**Table of maximum atomic spin moments for crystals that contain sulfur**

I calculated the maximum atomic spin moments of 11 crystals that contain sulfur with LDA in GPAW with local orbitals, and the table below lists the results. I used structures relaxed with rev-vdW-DF2 as input for these calculations. I did not calculate the mean atomic mass. It comes from the chemical formula alone.

```
crystal    structure  max. spin moment of an atom (μB)  mean atomic mass (u)
MnPS3           C2/m                             4.044                  36.4
VMo3S8         P-6m2                             0.001                  49.6
VSn2S6         P-3m1                             1.102                  53.4
MnSeS           P2/m                             2.637                  55.3
VWMo2S8        P-6m2                             0.028                  56.9
ZrVSe2S2       P-3m1                             0.950                  60.7
Mn2TeSeS2         Pm                             2.617                  63.4
Mn2TeSeS2       P2/m                             2.702                  63.4
VSnSe2S2        P3m1                             1.102                  65.3
MnTeS           P2/m                             2.720                  71.5
HfVTe2S2        P2/m                             1.076                  91.5
```

MnPS3 has the largest maximum atomic spin moment in the table, 4.044 μB, and VMo3S8 the smallest, 0.001 μB. The maximum atomic spin moment and the mean atomic mass appear unrelated here.